Calculations with revPBE, carried out in SIESTA, give the maximum atomic spin moments of the 6 crystals that contain iridium listed below. No calculation is needed for the mean atomic mass, which is given by the formula.

| crystal | mean atomic mass (u) | max. spin moment of an atom (μB) |
|---|---|---|
| Co9Rh2Ir (P-62m) | 77 | 1.80 |
| Co9RhIr2 (P-62m) | 85 | 1.78 |
| Co3Ir (P-6m2) | 92 | 1.76 |
| Al2Co2CuIr (P-4m2) | 71 | 1.67 |
| IrRu (CsCl type) | 147 | 0.75 |
| TiIrO3 (R3c) | 58 | 0.56 |

Comparing mean atomic mass with maximum atomic spin moment across the table reveals no clear pattern. At one end of the range lies Co9Rh2Ir, with a maximum atomic spin moment of 1.80 μB. At the other lies TiIrO3, with 0.56 μB.